# Films with (110) faces: surface energy and mean nearest-neighbour distance

The surface energy and mean nearest-neighbour distance shown for the following 15 films with (110) faces were obtained by calculation, with MEAM as the method and LAMMPS 22 Jul 2025 as the code.

| crystal | crystal structure | film | surface energy (J/m²) | mean nearest-neighbour distance (Å) |
|---|---|---|---|---|
| W(110) | bcc | 6.7 Å | 3.39 | 2.6920 |
| Ir(110) | fcc | 4.1 Å | 3.06 | 2.7153 |
| AlN(110) | rock salt | 5.7 Å | 2.68 | 1.9615 |
| FeCo(110) | CsCl type | 10.0 Å | 2.48 | 2.4434 |
| CoPt(110) | P4/mmm | 5.6 Å | 2.41 | 2.6148 |
| Nb(110) | bcc | 11.7 Å | 2.27 | 2.7290 |
| Ti(110) | fcc | 10.0 Å | 2.27 | 2.8311 |
| Co(110) | fcc | 10.0 Å | 2.25 | 2.4297 |
| Ni(110) | fcc | 13.5 Å | 2.18 | 2.4604 |
| AlFe3(110) | Fm-3m | 6.0 Å | 2.10 | 2.4702 |
| Pt(110) | fcc | 4.2 Å | 2.08 | 2.6322 |
| Ni4W(110) | I4/m | 8.0 Å | 1.88 | 2.4752 |
| AlCo(110) | CsCl type | 16.1 Å | 1.77 | 2.4366 |
| FePd3(110) | Pmmm | 6.7 Å | 1.65 | 2.6922 |
| Cu(110) | fcc | 9.0 Å | 1.41 | 2.4854 |

The surface energy is highest for W(110) and lowest for Cu(110), with values of 3.39 J/m² and 1.41 J/m². No clear trend links the mean nearest-neighbour distance to the surface energy in the data shown. The mean nearest-neighbour distance of Ir(110), 2.7153 Å, is close to the 2.6922 Å of FePd3(110). Their values of the surface energy are well apart, 3.06 J/m² and 1.65 J/m².